Each of the 12 films with (11-20) faces below appears with its mean nearest-neighbour distance, ionisation energy and band gap. The values come from calculations with PBE in the unnamed code.

```
crystal          crystal structure    film  mean nearest-neighbour distance (Å)  ionisation energy (eV)  band gap (eV)
Ga2SbAs(11-20)                 R3m   4.2 Å                               2.4927                     5.0            1.2
MgZn2Te3(11-20)               P3m1   6.7 Å                               2.6544                     5.4            1.9
BeCdTeSe(11-20)               P3m1  10.4 Å                               2.3673                     5.5            1.7
SnPbSeS(11-20)                 R3m   8.5 Å                               2.7199                     4.5            1.1
MgTiO3(11-20)                  R-3   5.1 Å                               1.8938                     6.8            3.2
HgSnCO(11-20)                  R3m  10.9 Å                               2.0557                     5.3            0.4
GaAlSb2(11-20)                 R3m  13.2 Å                               2.6800                     4.6            0.7
TiSiC2(11-20)                 P3m1   8.0 Å                               1.9045                     4.1            0.7
MgHgTeSe(11-20)                R3m   6.7 Å                               2.6540                     5.4            1.4
ScInN2(11-20)                 P3m1   5.3 Å                               2.0616                     4.4            0.9
InTlP2(11-20)                  R3m   6.4 Å                               2.5753                     5.1            0.7
LuYSe2F2(11-20)               R-3m   8.1 Å                               2.4484                     5.3            2.3
```

Of all entries, SnPbSeS(11-20) shows the largest mean nearest-neighbour distance (2.7199 Å), while MgTiO3(11-20) shows the smallest (1.8938 Å). Knowing the mean nearest-neighbour distance of a crystal here tells little about its ionisation energy. MgTiO3(11-20) and TiSiC2(11-20) have nearly the same mean nearest-neighbour distance, 1.8938 Å and 1.9045 Å, but their ionisation energy differs clearly: 6.8 eV against 4.1 eV.